The table below lists the maximum shift of a host atom, density of states near the Fermi level and defect formation energy of 12 point defects in crystals that contain strontium, calculated with PBE in VASP 6.6.1.

```
crystal	crystal structure	defect	max. shift of a host atom (Å)	DOS within 0.4 eV of the Fermi level (states/eV per atom)	defect formation energy (eV)
BaSrZn2Ge2	P-6m2	Ge interstitial, cell of 25 atoms	1.5	0.4	1.2
SrSi2	I4_1/amd	O interstitial, cell of 31 atoms	0.2	0.3	-3.1
SrHfCu2Sb4	P4mm	O interstitial, cell of 33 atoms	0.4	0.4	-1.9
SrAl4	I4/mmm	Al vacancy (4-fold site), cell of 24 atoms	0.3	0.3	0.8
SrIrO3	Cmcm	O vacancy (4-fold site), cell of 29 atoms	0.1	0.5	3.5
SrIr2	cubic Laves	N interstitial, cell of 25 atoms	0.3	0.8	0.3
Sr5Al9	R-3m	Al vacancy (3-fold site), cell of 27 atoms	0.2	0.5	0.9
Sr2TiTaO6	P4/mmm	H interstitial, cell of 31 atoms	0.2	0.3	2.8
SrNi2As2	I4/mmm	As vacancy, cell of 24 atoms	0.6	0.6	1.8
SrN2	I4/mmm	H interstitial, cell of 25 atoms	0.2	0.5	0.8
SrPd2As2	I4/mmm	As vacancy, cell of 24 atoms	0.5	0.5	1.4
SrPd2	cubic Laves	Pd vacancy, cell of 23 atoms	0.0	0.4	1.7
```

The highest defect formation energy in the table belongs to the O vacancy in SrIrO3, with 3.5 eV. At the other end of the range lies the O interstitial in SrSi2, with −3.1 eV. Taken across the table, maximum shift of a host atom and defect formation energy vary without any evident pattern between them.